The table lists distance to the site's neighbours and change in volume per atom for 17 point defects in crystals that contain tungsten. All values were calculated with PBE+D3(BJ) in GPAW 26.7.0.

<table>
<tr><th>crystal</th><th>crystal structure</th><th>defect</th><th>mean distance to neighbours (Å)</th><th>change in volume (%)</th></tr>
<tr><td>W2SeS3</td><td>Pmm2</td><td>Bi-doped, cell of 24 atoms</td><td>2.870</td><td>2.66</td></tr>
<tr><td>W4Te3Se5</td><td>P3m1</td><td>6.67% I</td><td>2.796</td><td>1.14</td></tr>
<tr><td>WMoSe4</td><td>P-3m1</td><td>16.7% Sb</td><td>2.720</td><td>2.30</td></tr>
<tr><td>WTeSe</td><td>P3m1</td><td>Nb-doped, cell of 36 atoms</td><td>2.587</td><td>0.25</td></tr>
<tr><td>NbWSeS3</td><td>P3m1</td><td>16.7% As</td><td>2.582</td><td>0.19</td></tr>
<tr><td>TaW2MoS8</td><td>Pmm2</td><td>Sb-doped, cell of 24 atoms</td><td>2.577</td><td>4.27</td></tr>
<tr><td>WTeS</td><td>P3m1</td><td>As-doped, cell of 36 atoms</td><td>2.567</td><td>-1.47</td></tr>
<tr><td>TaWS4</td><td>P-6m2</td><td>Cl-doped, cell of 24 atoms</td><td>2.538</td><td>0.24</td></tr>
<tr><td>WMoTeSe3</td><td>P3m1</td><td>V-doped, cell of 24 atoms</td><td>2.496</td><td>-0.77</td></tr>
<tr><td>WMoTe2S2</td><td>P-6m2</td><td>Nb-doped, cell of 24 atoms</td><td>2.469</td><td>0.09</td></tr>
<tr><td>W4Te3S5</td><td>P3m1</td><td>Ta-doped, cell of 36 atoms</td><td>2.462</td><td>-0.06</td></tr>
<tr><td>W4SeS7</td><td>Pm</td><td>12.5% Ga</td><td>2.450</td><td>1.76</td></tr>
<tr><td>NbWTeSe3</td><td>Pm</td><td>16.7% P</td><td>2.446</td><td>-1.30</td></tr>
<tr><td>TaW3Se8</td><td>P-6m2</td><td>12.5% P</td><td>2.416</td><td>-1.70</td></tr>
<tr><td>W2Se3S</td><td>P-3m1</td><td>25% P</td><td>2.412</td><td>-0.24</td></tr>
<tr><td>NbWS4</td><td>P-6m2</td><td>V-doped, cell of 24 atoms</td><td>2.378</td><td>-1.31</td></tr>
<tr><td>WMoS4</td><td>R3m</td><td>V-doped, cell of 24 atoms</td><td>2.348</td><td>-1.50</td></tr>
</table>

Bi-doped W2SeS3 has the largest distance to the site's neighbours in the table, at 2.870 Å. V-doped WMoS4 has the smallest, at 2.348 Å. A tendency is seen: as the change in volume per atom rises, the distance to the site's neighbours mostly rises with it. Compare W4SeS7 with 12.5% Ga (change in volume per atom 1.76 %, distance to the site's neighbours 2.450 Å) with As-doped WTeS (change in volume per atom -1.47 %, distance to the site's neighbours 2.567 Å). W4SeS7 with 12.5% Ga has the larger change in volume per atom, yet the smaller distance to the site's neighbours.